Below are the work function and mean nearest-neighbour distance for 10 films with (0001) faces that contain zirconium. I computed every value with PBEsol in GPAW 26.7.0.

| crystal | crystal structure | film | work function (eV) | mean nearest-neighbour distance (Å) |
|---|---|---|---|---|
| Zr3Hf(0001) | P6_3/mmc | 10.2 Å | 4.3 | 3.0084 |
| Zr3Hf3Al2(0001) | – | 10 Å, Hf at the surface | 4.3 | 2.9686 |
| Zr3Al(0001) | – | 10 Å, Zr at the surface | 4.1 | 2.9616 |
| Na3Zr3Al2(0001) | – | 10 Å, Na at the surface | 3.2 | 2.9599 |
| Zr(0001) | P6/mmm | 5.2 Å | 3.8 | 2.8620 |
| ZrTi3(0001) | P6_3/mmc | 7.0 Å | 4.4 | 2.8230 |
| Zr3Nb3Al2(0001) | – | 10 Å, Nb at the surface | 4.4 | 2.8030 |
| Zr2Ti11(0001) | – | 12 Å, Zr at the surface | 2.9 | 2.6863 |
| ZrTaSi4(0001) | – | 9 Å, Zr at the surface | 3.5 | 2.5760 |
| ZrCu2P2(0001) | P-3m1 | 12.2 Å | 4.6 | 2.3239 |

The mean nearest-neighbour distance does not follow the work function in any obvious way here. ZrCu2P2(0001) has the largest work function in the table (4.6 eV), and Zr2Ti11(0001) has the smallest work function (2.9 eV).